The table below lists the change in volume per atom, maximum gap near the Fermi level and distance to the site's neighbours of 11 point defects in crystals that contain oxygen, calculated with revTPSS in VASP.

```
crystal    crystal structure                                          defect  change in volume (%)  max. gap near the Fermi level (eV)  mean distance to neighbours (Å)
CdSb2O6                P-31m                      Sn-doped, cell of 27 atoms                  0.23                               1.582                           2.0789
KIO3                      P1                                          25% Si                  0.32                               3.237                           1.5851
BaZr2PbO6               Pmm2                                         16.7% F                  0.65                               1.942                           2.2275
Mg6ZnO7                 R-3m                                         14.3% N                  1.88                               1.715                           2.2103
ScBO3                   R-3c                      Ge-doped, cell of 40 atoms                  2.08                               2.480                           1.8319
ZrO2                    Ccce  25% N, −3.6% biaxial strain in the (110) plane                  2.63                               1.946                           2.4311
Ta2O5                   Cmmm                       P-doped, cell of 28 atoms                  2.88                               0.766                           2.0377
ZrHfTi2O8               Imm2                      Bi-doped, cell of 36 atoms                  3.31                               0.980                           2.2052
Nb2O5                   C2/c                       P-doped, cell of 28 atoms                  3.62                               1.041                           1.6632
AlAgO2              P6_3/mmc                                          25% As                  5.69                               0.842                           2.1303
TiO2                    Pnma                                          25% Sb                  5.79                               2.279                           2.0475
```

No clear relation between the maximum gap near the Fermi level and the distance to the site's neighbours is apparent in these data.